## Crystals that contain niobium: Poisson's ratio and transverse speed of sound

Below, the table shows the Poisson's ratio and transverse speed of sound of 15 crystals that contain niobium, as we calculate them with PET-OMat-S in UPET 0.3.1.

```
crystal     structure  Poisson's ratio  transverse speed of sound (km/s)
TiNb2CN2        P-3m1           0.2817                             4.400
Nb2Cr2CN         P4mm           0.2717                             4.243
Ta5NbN6            Cm           0.2554                             3.732
Hf2Nb2PC2N     I4/mmm           0.2628                             3.658
HfNb2CN2        P-3m1           0.2724                             3.580
TaNbO4           Cmmm           0.3195                             3.518
Nb3V3CoRh          R3           0.3180                             3.169
TaNbO4        P-42_1m           0.3514                             3.125
HfNbSiC        P4/mmm           0.2894                             3.020
TaNbAs2            Cm           0.2733                             3.012
NbGaCo2        P4/mmm           0.3255                             2.869
NbMo           P4/mmm           0.3702                             2.531
TaNb2WMo         Amm2           0.3759                             2.140
TaNbW2           Cmm2           0.3595                             2.138
TaNb2            Fmmm           0.4611                             1.116
```

The transverse speed of sound ranges from 1.116 km/s for TaNb2 up to 4.400 km/s for TiNb2CN2. The transverse speed of sound and the Poisson's ratio mostly move in opposite directions: a higher transverse speed of sound usually comes with a lower Poisson's ratio. Compared with TaNbAs2, TaNbO4 (Cmmm) goes against the trend. It has a higher transverse speed of sound, 3.518 km/s instead of 3.012 km/s, and still its Poisson's ratio of 0.3195 is higher than the 0.2733 of TaNbAs2.